**Mean nearest-neighbour distance, lattice parameter c and lattice parameter b for a set of crystals of space group P2/c**

Calculations with PBEsol in SIESTA provide the mean nearest-neighbour distance, lattice parameter c and lattice parameter b of the 11 crystals of space group P2/c shown in the table below.

<table>
<tr><th>crystal</th><th>mean nearest-neighbour distance (Å)</th><th>c (Å)</th><th>b (Å)</th></tr>
<tr><td>MgWS4</td><td>2.324</td><td>5.96</td><td>7.18</td></tr>
<tr><td>NbInO4</td><td>1.961</td><td>5.15</td><td>5.81</td></tr>
<tr><td>MgWO4</td><td>1.885</td><td>4.94</td><td>5.70</td></tr>
<tr><td>MgWSe4</td><td>2.468</td><td>6.31</td><td>7.64</td></tr>
<tr><td>Co2CuPtO4</td><td>1.896</td><td>4.84</td><td>5.58</td></tr>
<tr><td>ZrSnO4</td><td>2.068</td><td>6.07</td><td>5.69</td></tr>
<tr><td>TaAlO4</td><td>1.903</td><td>4.89</td><td>5.45</td></tr>
<tr><td>VWO4</td><td>1.935</td><td>5.00</td><td>5.60</td></tr>
<tr><td>ScTaO4</td><td>1.951</td><td>5.09</td><td>5.66</td></tr>
<tr><td>ZrGeO4</td><td>1.938</td><td>5.70</td><td>5.50</td></tr>
<tr><td>TiSiO4</td><td>1.817</td><td>5.14</td><td>5.18</td></tr>
</table>

The mean nearest-neighbour distance is largest for MgWSe4, at 2.468 Å, and smallest for TiSiO4, at 1.817 Å. As a rule, though with some exceptions, the crystals with a larger mean nearest-neighbour distance are also those with a larger lattice parameter c. TaAlO4 departs from this tendency. Its mean nearest-neighbour distance is larger than that of TiSiO4 (1.903 Å against 1.817 Å), yet its lattice parameter c is smaller (4.89 Å against 5.14 Å). In the series MgWO4 1.885 Å, MgWS4 2.324 Å, MgWSe4 2.468 Å, a single element is replaced by the next one down its group, and the mean nearest-neighbour distance rises at each step.